Crystals of space group Cm: bulk modulus, formation energy and shear modulus

This section treats 16 crystals of space group Cm. The table gives their bulk modulus, formation energy and shear modulus, each computed with MACE-MPA-0 in MACE. Such calculations do not establish that all of these crystals can be made, and some of them have so far appeared only on paper.

| crystal | bulk modulus (GPa) | formation energy (eV/atom) | shear modulus (GPa) |
|---|---|---|---|
| Si4SnC | 70.68 | 0.34 | 25 |
| Si11Sn3C2 | 65.58 | 0.29 | 28 |
| Si2Ge3Sn | 63.17 | 0.07 | 30 |
| AlGa2Sb2As | 53.37 | −0.22 | 28 |
| Bi2Sb2Te5Se | 20.32 | −0.24 | 13 |
| VCoNiRuSi8 | 150.02 | −0.30 | 47 |
| Al4Ga2InAs6P | 73.86 | −0.41 | 33 |
| Al5Ga3As7P | 78.40 | −0.45 | 36 |
| Al5InAs3P3 | 83.93 | −0.48 | 36 |
| TaNbAs3P | 147.25 | −0.53 | 75 |
| Zr3NbW2N6 | 270.05 | −0.92 | 99 |
| Zr2Ta3NbN3 | 233.89 | −1.01 | 89 |
| ZrTaNb5N7 | 293.23 | −1.07 | 75 |
| Ti5Mo2C3N4 | 299.01 | −1.14 | 167 |
| Y3TiO6 | 126.78 | −3.47 | 56 |
| LaLu3Y2O9 | 141.31 | −3.68 | 57 |

For the shear modulus, Ti5Mo2C3N4 marks the upper end of the table at 167 GPa, and Bi2Sb2Te5Se marks the lower end at 13 GPa. On the whole, the bulk modulus grows with the shear modulus, although the trend admits exceptions. Compare Si2Ge3Sn with Si4SnC. The shear modulus of Si2Ge3Sn is higher (30 GPa against 25 GPa), while its bulk modulus is lower (63.17 GPa against 70.68 GPa). The tendency fails again for LaLu3Y2O9 and VCoNiRuSi8. LaLu3Y2O9 has the higher shear modulus, 57 GPa against 47 GPa, while its bulk modulus of 141.31 GPa remains lower than the 150.02 GPa we find for VCoNiRuSi8. The 4 crystals that contain nitrogen have a mean shear modulus of 108 GPa, the others one of 39 GPa.